**Density, longitudinal speed of sound, bulk modulus and volume per atom across crystals of three elements**

For 12 crystals of three elements I calculated the density, longitudinal speed of sound, bulk modulus and volume per atom with PET-OMat-S, using UPET 0.3.1, and collected the results below.

```json
[
  {"crystal": "MgMnSe2", "structure": "P-4m2", "density (g/cm³)": 3.75, "longitudinal speed of sound (km/s)": 4.106, "bulk modulus (GPa)": 45.57, "volume per atom (Å³)": 26.3},
  {"crystal": "Ni2PdPt2", "structure": "Imm2", "density (g/cm³)": 14.77, "longitudinal speed of sound (km/s)": 4.396, "bulk modulus (GPa)": 204.81, "volume per atom (Å³)": 13.8},
  {"crystal": "FeCo3Si2", "structure": "Cm", "density (g/cm³)": 7.39, "longitudinal speed of sound (km/s)": 6.136, "bulk modulus (GPa)": 200.23, "volume per atom (Å³)": 10.8},
  {"crystal": "Si8SnC3", "structure": "Cm", "density (g/cm³)": 3.01, "longitudinal speed of sound (km/s)": 6.242, "bulk modulus (GPa)": 66.30, "volume per atom (Å³)": 17.4},
  {"crystal": "TaNb3B4", "structure": "Pm-3m", "density (g/cm³)": 8.48, "longitudinal speed of sound (km/s)": 6.898, "bulk modulus (GPa)": 228.22, "volume per atom (Å³)": 12.3},
  {"crystal": "CdCoO2", "structure": "P4/mmm", "density (g/cm³)": 7.02, "longitudinal speed of sound (km/s)": 5.467, "bulk modulus (GPa)": 142.90, "volume per atom (Å³)": 12.0},
  {"crystal": "B2SbAs", "structure": "P-4m2", "density (g/cm³)": 5.61, "longitudinal speed of sound (km/s)": 6.424, "bulk modulus (GPa)": 107.35, "volume per atom (Å³)": 16.2},
  {"crystal": "HfTaC2", "structure": "P4/mmm", "density (g/cm³)": 13.49, "longitudinal speed of sound (km/s)": 6.260, "bulk modulus (GPa)": 271.18, "volume per atom (Å³)": 11.8},
  {"crystal": "AlCuRu", "structure": "I4mm", "density (g/cm³)": 8.02, "longitudinal speed of sound (km/s)": 5.372, "bulk modulus (GPa)": 162.45, "volume per atom (Å³)": 13.2},
  {"crystal": "MgCrN2", "structure": "P6_3/mmc", "density (g/cm³)": 5.02, "longitudinal speed of sound (km/s)": 9.846, "bulk modulus (GPa)": 240.42, "volume per atom (Å³)": 8.6},
  {"crystal": "SiGe3Sn2", "structure": "P3m1", "density (g/cm³)": 4.92, "longitudinal speed of sound (km/s)": 4.352, "bulk modulus (GPa)": 50.65, "volume per atom (Å³)": 27.2},
  {"crystal": "CsCdBr3", "structure": "cubic perovskite", "density (g/cm³)": 4.53, "longitudinal speed of sound (km/s)": 2.990, "bulk modulus (GPa)": 25.20, "volume per atom (Å³)": 35.5}
]
```

- HfTaC2 has the highest bulk modulus in the table at 271.18 GPa, and CsCdBr3 the lowest at 25.20 GPa.
- Crystals with a larger volume per atom mostly have a lower bulk modulus, though not in every case.
- This does not hold for Ni2PdPt2 and CdCoO2, though: the volume per atom of Ni2PdPt2 is larger (13.8 Å³ compared with 12.0 Å³), yet its bulk modulus is higher than that of CdCoO2 (204.81 GPa compared with 142.90 GPa).
- The same thing happens with TaNb3B4 and FeCo3Si2. With 12.3 Å³, TaNb3B4 has the larger volume per atom (against 10.8 Å³ for FeCo3Si2), but its bulk modulus is higher: 228.22 GPa against 200.23 GPa.
- CdCoO2 and HfTaC2 have nearly the same volume per atom (12.0 Å³ and 11.8 Å³) but clearly different values of bulk modulus: 142.90 GPa and 271.18 GPa.